This table contains 18 crystals of three elements. Their minimum direct gaps were not taken from experiment but calculated with mBEEF in VASP. Prior to these calculations, all structures were relaxed with r2SCAN. The mean atomic mass listed in the table follows from the formula of each crystal rather than from the computed results.

| crystal | structure | mean atomic mass (u) | minimum direct gap (eV) |
|---|---|---|---|
| CuAsS2 | Pnma | 51 | 0.508 |
| Zn2HgTe3 | P1 | 119 | 0.518 |
| Al2In3Sb5 | I-4m2 | 101 | 0.525 |
| TiSnS4 | P-4m2 | 49 | 0.778 |
| Al2In3N5 | I-4m2 | 47 | 0.877 |
| TiRu2Si | Heusler | 70 | 0.893 |
| CuSbS2 | Pnma | 62 | 1.003 |
| Zn5Cd2Te7 | R3m | 103 | 1.296 |
| Cd4SeS3 | Pmm2 | 78 | 1.618 |
| Ga2TeSe2 | P1 | 85 | 1.646 |
| PtSnS4 | P-4m2 | 74 | 1.975 |
| Zn5Cd2S7 | R3m | 55 | 2.262 |
| HfTi3O8 | Immm | 38 | 2.573 |
| Zn4SeS3 | Pmm2 | 55 | 2.624 |
| SrZnO2 | Cmcm | 46 | 2.860 |
| Mg5Te4S | I-4m2 | 66 | 3.101 |
| La3NbO7 | Pnma | 57 | 3.456 |
| LuYO3 | Pnma | 62 | 5.323 |

The mean atomic mass and the minimum direct gap appear to be unrelated for the crystals listed here. The minimum direct gap ranges from 0.508 eV for CuAsS2 to 5.323 eV for LuYO3.